**Band gaps across a set of crystals of space group P-43m**

These 14 crystals of space group P-43m are listed with their band gaps, which we calculated with PBE in Quantum ESPRESSO. Structure relaxation was done first, with PBEsol, and the values here build on those structures. Unlike the other columns, the mean atomic mass is fixed by the formula rather than calculated.

| crystal | band gap (eV) | mean atomic mass (u) |
|---|---|---|
| Rb4TiSe4 | 2.228 | 78.4 |
| Al3InP4 | 1.753 | 40.0 |
| Al4As3P | 1.343 | 45.5 |
| Zn3CdTe4 | 1.092 | 102.4 |
| Zr4Co4Bi3Sb | 1.004 | 112.4 |
| Al4SbP3 | 0.535 | 40.3 |
| Zn3CdO4 | 0.401 | 46.6 |
| Si7Ge | 0.395 | 33.7 |
| SiGe7 | 0.202 | 67.1 |
| Si4Ge3C | 0.000 | 42.8 |
| ZrPtGe | 0.000 | 119.6 |
| SiGe4Sn3 | 0.000 | 84.3 |
| Si4GeC3 | 0.000 | 27.6 |
| In4Sb3As | 0.000 | 112.4 |

Sorting by band gap does not put the mean atomic mass in any recognisable order. Averaged over the 6 crystals that contain germanium, the band gap is 0.100 eV, against 1.044 eV for the rest.